Computed volume per atom, minimum optical phonon frequency and maximum zone-centre phonon frequency without LO shift for crystals of space group R3m

For this sheet I ran PBE+D3 calculations in CP2K on 12 crystals of space group R3m. The table gives the resulting volume per atom, minimum optical phonon frequency and maximum zone-centre phonon frequency without LO shift.

| crystal | volume per atom (Å³) | min. optical phonon at Γ (cm⁻¹) | max. phonon at Γ, no LO shift (cm⁻¹) |
|---|---|---|---|
| InBP2 | 18.292 | 85.62 | 720.58 |
| In2SeS | 28.331 | 42.74 | 262.36 |
| ZnSnN2 | 14.101 | 90.13 | 581.29 |
| In2SbP | 30.931 | 38.83 | 289.36 |
| CdHgTeSe | 32.188 | 20.31 | 161.41 |
| Al2SbP | 24.812 | 72.28 | 412.37 |
| In2AsP | 27.645 | 44.76 | 299.38 |
| Ga2AsP | 21.999 | 76.27 | 347.95 |
| SiGeSn2 | 28.898 | 47.38 | 324.96 |
| Ga2SbAs | 26.554 | 38.70 | 248.32 |
| Al2AsP | 21.873 | 89.94 | 419.60 |
| GaInTeSe | 30.650 | 55.15 | 261.94 |

The volume per atom is largest for CdHgTeSe, with 32.188 Å³, and smallest for ZnSnN2, with 14.101 Å³. Crystals with a higher maximum zone-centre phonon frequency without LO shift mostly have a smaller volume per atom.

The tendency does not hold for In2SbP and Ga2SbAs: although the maximum zone-centre phonon frequency without LO shift of In2SbP (289.36 cm⁻¹) is higher than that of Ga2SbAs (248.32 cm⁻¹), the volume per atom of In2SbP (30.931 Å³) is larger than that of Ga2SbAs (26.554 Å³). Down the group, the volume per atom grows at every step: Al2AsP 21.873 Å³, Ga2AsP 21.999 Å³, In2AsP 27.645 Å³.